We calculate the densities of states near the Fermi level of 9 crystals that contain silicon with LDA (VWN), using FLEUR MaX-R8.1, and collect the results in the table below. All crystal structures are relaxed beforehand with r2SCAN. The mean atomic mass is fixed by the formula and needs no calculation.

| crystal | structure | mean atomic mass (u) | DOS within 0.2 eV of the Fermi level (states/eV per atom) |
|---|---|---|---|
| Ti2VSi3 | Amm2 | 38 | 0.67 |
| NbSiC2 | P3m1 | 36 | 0.39 |
| HfSi | Pnma | 103 | 0.23 |
| HfTi3Si2Ge2 | Pmmm | 65 | 0.58 |
| HfW3Si5 | Cm | 97 | 0.38 |
| Cr3Si | Pm-3n | 46 | 0.69 |
| HfTiSi2 | Cmmm | 71 | 0.52 |
| SiPbP2 | I-42d | 74 | 0.03 |
| HfNiRu2Si4 | Pm | 69 | 0.34 |

- In most cases, the crystal with the higher density of states near the Fermi level has the lower mean atomic mass.
- Compared with NbSiC2, HfTi3Si2Ge2 has a higher density of states near the Fermi level (0.58 states/eV per atom against 0.39 states/eV per atom) but a higher mean atomic mass (65 u against 36 u), contrary to the trend.
- The highest density of states near the Fermi level belongs to Cr3Si, with 0.69 states/eV per atom. At the other end, the density of states near the Fermi level of SiPbP2 is lowest, with 0.03 states/eV per atom.